Calculated formation energy, shear modulus and Poisson's ratio of crystals that contain hafnium

Below are 9 crystals that contain hafnium with their formation energy, shear modulus and Poisson's ratio. All values were calculated with MACE-MPA-0 using MACE 0.3.16.

| crystal | structure | formation energy (eV/atom) | shear modulus (GPa) | Poisson's ratio |
|---|---|---|---|---|
| Ba3ZrHf2O9 | P4/mmm | -3.478 | 92.83 | 0.2518 |
| ZrHfNb2O8 | Cm | -3.060 | 34.31 | 0.3858 |
| BaSrHfSnO6 | P4/mmm | -2.932 | 90.29 | 0.2437 |
| Hf2ZnHgO6 | R32 | -2.557 | 75.57 | 0.3101 |
| Zr2Hf3TiN6 | Cm | -1.778 | 133.73 | 0.2852 |
| Th3HfPd12 | P-3m1 | -0.924 | 60.31 | 0.3298 |
| ThHf3Pd12 | P-3m1 | -0.863 | 72.76 | 0.3194 |
| ZrHf2Ge3N8 | P1 | -0.653 | 49.36 | 0.3089 |
| HfTaVSi6 | P2 | -0.424 | 122.53 | 0.2335 |

On the whole, a higher Poisson's ratio goes along with a lower shear modulus in this table. Zr2Hf3TiN6 doesn't follow this tendency: its Poisson's ratio is higher than that of BaSrHfSnO6 (0.2852 against 0.2437), yet its shear modulus is higher (133.73 GPa against 90.29 GPa). A further case is ThHf3Pd12 compared with ZrHf2Ge3N8. With 0.3194 against 0.3089, the Poisson's ratio of ThHf3Pd12 is higher, yet its shear modulus is higher: 72.76 GPa for ThHf3Pd12 and 49.36 GPa for ZrHf2Ge3N8. The highest Poisson's ratio in the table belongs to ZrHfNb2O8, at 0.3858, and the lowest Poisson's ratio belongs to HfTaVSi6, at 0.2335.